Listed are 6 crystals that contain lanthanum with their densities of states near the Fermi level, as calculated with PBE in SIESTA. All structures had been relaxed with r2SCAN before these calculations. Mean atomic masses are taken from the formulas, not from the calculations.

\begin{tabular}{lrr}
\hline
crystal & DOS within 0.2 eV of the Fermi level (states/eV per atom) & mean atomic mass (u) \\
\hline
LaAlAu (P6\_3/mmc) & 1.04 & 121 \\
La3Al (P6\_3/mmc) & 1.13 & 111 \\
LaGa2 (P6/mmm) & 0.54 & 93 \\
LaZnSbS (P4/nmm) & 0.11 & 90 \\
La2AlBiO6 (P4/mmm) & 0.30 & 61 \\
LaNbAlPbO6 (F-43m) & 0.52 & 56 \\
\hline
\end{tabular}

Crystals with a higher mean atomic mass mostly have a higher density of states near the Fermi level. The trend does not hold for LaZnSbS and LaNbAlPbO6. With 90 u against 56 u, the mean atomic mass of LaZnSbS is higher, while its density of states near the Fermi level, 0.11 states/eV per atom against 0.52 states/eV per atom, is lower. Of the crystals listed, La3Al has the highest density of states near the Fermi level (1.13 states/eV per atom) and LaZnSbS the lowest density of states near the Fermi level (0.11 states/eV per atom).